## Volume per atom, density and density of states near the Fermi level of crystals of three elements

Here we look at 13 crystals of three elements. Their volume per atom, density and density of states near the Fermi level, given in the table, come from calculations with r2SCAN+rVV10 carried out in VASP.

```
crystal                    volume per atom (Å³)  density (g/cm³)  DOS within 0.2 eV of the Fermi level (states/eV per atom)
Zr2TeS3 (P3m1)                            24.70             4.55                                                       0.44
CrReO6 (P4mm)                             13.04             5.32                                                       0.36
ZrTiC2 (P4/mmm)                           11.68             5.80                                                       0.13
ZrTiC2 (C2/m)                             11.64             5.82                                                       0.13
Ti3WSi4 (Pmmm)                            14.35             6.36                                                       0.52
LaTiO3 (cubic perovskite)                 12.11             6.44                                                       0.40
ReSnTe4 (P3m1)                            28.67             7.87                                                       0.78
ReSnTe4 (P2/m)                            28.20             8.00                                                       0.44
TaNbP2 (Cm)                               15.90             8.77                                                       0.16
BaTaO3 (cubic perovskite)                 13.64             8.92                                                       0.23
NiPtSi2 (P4mm)                            12.98             9.91                                                       0.24
ZrHfNi6 (P-6m2)                           12.58            10.26                                                       0.23
LiIr2Sn (Heusler)                         14.55            14.55                                                       0.24
```

There is a general tendency for the volume per atom to be larger in crystals whose density of states near the Fermi level is higher, even if not every pair follows it. LaTiO3 and TaNbP2 go against this tendency. LaTiO3 has the higher density of states near the Fermi level (0.40 states/eV per atom against 0.16 states/eV per atom), yet its volume per atom is smaller: 12.11 Å³ against 15.90 Å³. Averaging the density of states near the Fermi level over the 3 crystals that contain tellurium gives 0.55 states/eV per atom, compared with 0.26 states/eV per atom for the rest.